For 7 films that contain indium, we worked out the mean nearest-neighbour distance, minimum direct gap, electron affinity and surface energy. The method was r2SCAN, and the program was the unnamed code. The table shows the values.

| crystal | crystal structure | film | mean nearest-neighbour distance (Å) | minimum direct gap (eV) | electron affinity (eV) | surface energy (J/m²) |
|---|---|---|---|---|---|---|
| InB3Sb2P2(11-20) | R3m | 9.3 Å | 2.1152 | 0.79 | 4.355 | 0.65 |
| AlGa2InSb4(11-20) | R3m | 11.0 Å | 2.6700 | 0.86 | 4.004 | 0.52 |
| AlIn4Sb3As2(11-20) | R3m | 9.0 Å | 2.6622 | 1.14 | 3.846 | 0.47 |
| InP(110) | zinc blende | 12.6 Å | 2.5347 | 1.44 | 3.980 | 0.72 |
| Sc3GaIn2N6(010) | C2/m | 9.6 Å | 2.1144 | 0.95 | 3.265 | 2.11 |
| AlGa4InN6(010) | Cm | 14.7 Å | 1.9126 | 2.10 | 4.105 | 1.84 |
| GaIn5N6(10-10) | P31m | 15.6 Å | 2.0553 | 0.56 | 4.801 | 1.56 |

The highest surface energy belongs to Sc3GaIn2N6(010), with 2.11 J/m². The lowest surface energy belongs to AlIn4Sb3As2(11-20), with 0.47 J/m². In most cases, a larger mean nearest-neighbour distance goes with a lower surface energy. There may be exceptions. AlGa2InSb4(11-20) does not fit the trend when compared with AlIn4Sb3As2(11-20). It has the larger mean nearest-neighbour distance of the two (2.6700 Å and 2.6622 Å). However, its surface energy is higher (0.52 J/m² and 0.47 J/m²). Taking only the 3 crystals that contain nitrogen, the mean surface energy is 1.84 J/m². Taking all the others, it is 0.59 J/m². The mean nearest-neighbour distance of InB3Sb2P2(11-20) (2.1152 Å) is close to that of Sc3GaIn2N6(010) (2.1144 Å). The surface energy is not close, though. It is 0.65 J/m² for InB3Sb2P2(11-20) and 2.11 J/m² for Sc3GaIn2N6(010).